### Table of computed band gap and density for crystals that contain tin

The table below lists the band gap and density of 16 crystals that contain tin. All values were calculated with r2SCAN+D3(BJ) in VASP.

| crystal | structure | band gap (eV) | density (g/cm³) |
|---|---|---|---|
| AgAu2Sn | Amm2 | 0.000 | 13.9 |
| HfTaSnSe6 | P3m1 | 0.000 | 7.2 |
| W2SnSe2S4 | Cm | 0.494 | 6.9 |
| ReSnSe2S2 | P3m1 | 0.000 | 6.8 |
| CuSn5O6 | Pm | 0.000 | 6.1 |
| Sn2SeO3 | R-3m | 2.153 | 6.0 |
| NbSnSe4 | C2/m | 0.000 | 5.9 |
| AlSnTe3 | P-31m | 0.787 | 5.4 |
| Sn2SO3 | R-3m | 2.432 | 5.4 |
| Mo3SnS8 | P-6m2 | 0.200 | 4.8 |
| MoSnS4 | P-6m2 | 0.226 | 4.7 |
| MgSnO2 | P2_1/m | 2.022 | 4.7 |
| ZrSn3Se2S6 | C2/m | 0.757 | 4.6 |
| MgSnO2 | Imma | 2.005 | 4.5 |
| ZrSn3S8 | C2/m | 0.852 | 4.2 |
| SnCl4 | P-43m | 3.443 | 2.9 |

A larger band gap is, for the most part, accompanied by a lower density. Sn2SeO3 and MoSnS4 do not follow the tendency. The band gap is 2.153 eV for Sn2SeO3 and 0.226 eV for MoSnS4, so larger for Sn2SeO3, while the density of Sn2SeO3 (6.0 g/cm³) is higher than that of MoSnS4 (4.7 g/cm³). Another exception concerns Sn2SO3, whose band gap of 2.432 eV is larger than the 0.757 eV of ZrSn3Se2S6, while its density of 5.4 g/cm³ is nonetheless higher than the 4.6 g/cm³ of ZrSn3Se2S6. Among the crystals in the table, 5 contain oxygen. Their mean band gap is 1.722 eV, compared with 0.614 eV for the remainder.